The table below lists the band gap, mean nearest-neighbour distance and density of 12 crystals that contain magnesium, calculated with OFR2 in VASP. The mean atomic mass requires no calculation of the crystal, as it is fixed by the chemical formula.

```
crystal	structure	band gap (eV)	mean atomic mass (u)	mean nearest-neighbour distance (Å)	density (g/cm³)
KMgF3	cubic perovskite	7.47	24.1	2.1455	3.213
Mg2Si	antifluorite	0.30	25.6	2.7291	2.035
MgS	P6_3mc	3.71	28.2	2.4339	2.106
Mg2Ge	antifluorite	0.30	40.4	2.7355	3.194
RbMg4As2P	P4/mmm	1.36	45.4	2.7492	3.067
BaMgSi3	I-4m2	0.00	49.2	2.7997	3.720
MgCd2O3	P3m1	0.00	49.5	2.0858	5.563
MgSe	rock salt	2.12	51.6	2.7107	4.305
MgWN2	P6_3/mmc	1.14	59.0	2.1307	10.139
MgTe	NiAs type	1.11	76.0	2.9424	4.951
MgCdTe2	Cm	1.80	98.0	2.7803	4.855
GdMg2Pt9	R-3m	0.00	163.5	2.7259	15.609
```

The mean atomic mass and the mean nearest-neighbour distance do not appear to be related in any systematic way here. No crystal in the table exceeds the mean nearest-neighbour distance of MgTe, which is 2.9424 Å, and none falls below that of MgCd2O3, which is 2.0858 Å. BaMgSi3 and MgCd2O3 have nearly the same mean atomic mass (49.2 u and 49.5 u), yet their mean nearest-neighbour distances differ clearly, at 2.7997 Å and 2.0858 Å.